The following onset of strong absorption, extinction coefficient at 193 nm and reflectance at 589 nm of 10 crystals of three elements were calculated with VASP at the r2SCAN (shifted to the G0W0@r2SCAN gap) level.

\begin{tabular}{lrrr}
\hline
crystal & onset of absorption above 10 per μm (eV) & extinction coefficient at 193 nm & reflectance at 589 nm (\%) \\
\hline
Li3TaO4 (I-43m) & 7.5 & 0.00 & 9 \\
NaCdF3 (cubic perovskite) & 8.1 & 0.00 & 2 \\
TlSbF8 (Amm2) & 6.5 & 0.15 & 4 \\
TaTlF8 (Amm2) & 6.3 & 0.17 & 5 \\
NbTlF8 (Amm2) & 6.2 & 0.17 & 6 \\
Si5SnN8 (Pm) & 6.2 & 0.20 & 11 \\
Li3BiO4 (I-43m) & 3.7 & 0.51 & 11 \\
VTlF8 (Amm2) & 5.7 & 0.77 & 7 \\
Mn3WO6 (R-3) & 2.5 & 1.04 & 20 \\
CuBSe2 (I-42d) & 3.1 & 1.54 & 27 \\
\hline
\end{tabular}

In general, the reflectance at 589 nm is lower where the onset of strong absorption is higher. The tendency does not hold for Li3TaO4 and TaTlF8. With a higher onset of strong absorption (7.5 eV against 6.3 eV), Li3TaO4 still has a higher reflectance at 589 nm (9 % against 5 %). Going down the group in VTlF8 7 %, NbTlF8 6 %, TaTlF8 5 %, the reflectance at 589 nm drops at every step. CuBSe2 has the highest reflectance at 589 nm in the table (27 %), and NaCdF3 has the lowest reflectance at 589 nm (2 %).